The following table summarizes the mean nearest-neighbour distance, band gap and density of states near the Fermi level of 6 single layers that contain oxygen, as calculated with SIESTA 5.4.2 at the WC level.

| crystal | mean nearest-neighbour distance (Å) | band gap (eV) | DOS within 0.2 eV of the Fermi level (states/eV per atom) |
|---|---|---|---|
| CrCuO4 | 1.83 | 0.00 | 0.4 |
| CoNiO4 | 1.86 | 0.00 | 0.4 |
| CdCu3O4 | 1.94 | 0.00 | 0.3 |
| FeClO | 2.07 | 0.00 | 0.9 |
| CrFeO4 | 1.89 | 0.00 | 1.1 |
| MnCrO4 | 1.90 | 0.00 | 0.4 |

The largest mean nearest-neighbour distance in the table is found for FeClO (2.07 Å), and the smallest for CrCuO4 (1.83 Å). No consistent trend linking the density of states near the Fermi level to the mean nearest-neighbour distance can be identified from the values listed.